# The substitution energy and distance to the site's neighbours of point defects in crystals that contain niobium

This table covers 17 point defects in crystals that contain niobium. For each, the substitution energy and distance to the site's neighbours were computed with PBE. VASP 6.6.1 was used.

```
crystal     crystal structure                      defect  substitution energy (eV)  mean distance to neighbours (Å)
Li2NbBiO6                 R-3   W-doped, cell of 40 atoms                     1.022                           1.9392
NbSi3C4                  P3m1   B-doped, cell of 32 atoms                     1.130                           1.9929
TaNbO5                     Pm  Ti-doped, cell of 28 atoms                     1.200                           2.0011
LiNbO3                    R3c  Hf-doped, cell of 40 atoms                     0.487                           2.0390
TiNb2MoN4               P-3m1   W-doped, cell of 32 atoms                     2.013                           2.1597
Nb2C                CdI2 type   N-doped, cell of 27 atoms                    -1.099                           2.1925
TaNb2C3                 P-3m1   W-doped, cell of 24 atoms                     1.610                           2.2181
Ta2NbC2                  R-3m  Hf-doped, cell of 35 atoms                    -0.381                           2.2262
HfTaNbC3                P-3m1  Sc-doped, cell of 36 atoms                     0.683                           2.3142
TaNbCo6                P4/mmm   W-doped, cell of 32 atoms                     0.619                           2.5380
NbAs                  WC type   W-doped, cell of 36 atoms                     1.346                           2.6083
Nb4FeSi                P4/mcc  Ga-doped, cell of 24 atoms                     0.968                           2.7033
NbSnS2               P6_3/mmc  As-doped, cell of 32 atoms                     0.616                           2.7070
TaNb3Al12                Pmmm  Ti-doped, cell of 32 atoms                     0.115                           2.8213
NbAl10W                  P312  Ge-doped, cell of 36 atoms                     0.450                           2.8312
TiTaNbAl9                Fmm2  Cd-doped, cell of 36 atoms                     1.253                           2.8791
Li16Nb2N8O                R-3  Pb-doped, cell of 27 atoms                     3.519                           2.9152
```

In this table, no clear relation is seen between substitution energy and distance to the site's neighbours. Of all entries, the substitution energy of Pb-doped Li16Nb2N8O is highest (3.519 eV). That of N-doped Nb2C is lowest (-1.099 eV). The defect energies are for neutral defects, with atoms exchanged with the pure elements.